Formation energy, density, Fermi velocity and density of states near the Fermi level across a set of crystals of two elements

The table below lists the formation energy, density, Fermi velocity and density of states near the Fermi level of 13 crystals of two elements, all calculated with PBEsol+D3(BJ) in GPAW 26.7.0.

| crystal | formation energy (eV/atom) | density (g/cm³) | mean Fermi velocity (×10⁵ m/s) | DOS within 0.2 eV of the Fermi level (states/eV per atom) |
|---|---|---|---|---|
| MgAu2 (I4/mmm) | −0.49 | 13.9 | 11.317 | 0.30 |
| LaHg3 (Cu3Au type) | −0.43 | 12.6 | 3.898 | 1.07 |
| Al2Au (antifluorite) | −0.41 | 7.9 | 10.999 | 0.30 |
| GeC (rock salt) | 1.06 | 7.0 | 6.956 | 0.41 |
| Al2Pb (CdI2 type) | 0.26 | 6.9 | 12.283 | 0.46 |
| GeC (NiAs type) | 1.20 | 6.9 | 6.815 | 0.25 |
| GeC (WC type) | 1.44 | 6.6 | 10.122 | 0.37 |
| BaN2 (I4/mmm) | −0.71 | 5.2 | 5.799 | 0.53 |
| CsN2 (I4/mmm) | −0.31 | 3.7 | 4.024 | 0.59 |
| BP (rock salt) | 0.49 | 3.6 | 10.817 | 0.37 |
| BP (NiAs type) | 0.63 | 3.5 | 10.445 | 0.26 |
| RbN2 (I4/mmm) | −0.27 | 3.1 | 3.621 | 0.60 |
| CaSi2 (R-3m) | −0.46 | 2.5 | 4.058 | 0.25 |

The formation energy ranges from −0.71 eV/atom for BaN2 to 1.44 eV/atom for GeC (WC type). Here the formation energy varies without any evident dependence on the density of states near the Fermi level. The 3 crystals that contain germanium have a mean formation energy of 1.23 eV/atom, while the mean for the remaining crystals is −0.17 eV/atom.